Calculations with PET-MAD-S 1.6+D3(BJ) in UPET provided the mean nearest-neighbour distance and basal-plane lattice thermal conductivity at 300 K for the 8 crystals of space group R3m in the following table.

```
crystal     mean nearest-neighbour distance (Å)  basal-plane lattice thermal conductivity at 300 K (W/(m K))
SiC                                        1.88                                                        440.0
AlGa4N5                                    1.92                                                        156.1
AlBAs2                                     2.18                                                         81.6
AlGa4P5                                    2.35                                                         64.2
AlGa4Sb5                                   2.64                                                         41.6
AlGa4As5                                   2.44                                                         35.7
WTeS                                       2.52                                                         30.3
Zn2CdHgTe4                                 2.69                                                          2.6
```

Of all entries, SiC has the highest basal-plane lattice thermal conductivity at 300 K (440.0 W/(m K)) and Zn2CdHgTe4 the lowest (2.6 W/(m K)). On the whole, the basal-plane lattice thermal conductivity at 300 K runs against the mean nearest-neighbour distance, with a larger mean nearest-neighbour distance usually accompanied by a lower basal-plane lattice thermal conductivity at 300 K. Compared with AlGa4As5, AlGa4Sb5 has the larger mean nearest-neighbour distance (2.64 Å against 2.44 Å), but its basal-plane lattice thermal conductivity at 300 K, 41.6 W/(m K), is higher than the 35.7 W/(m K) of AlGa4As5.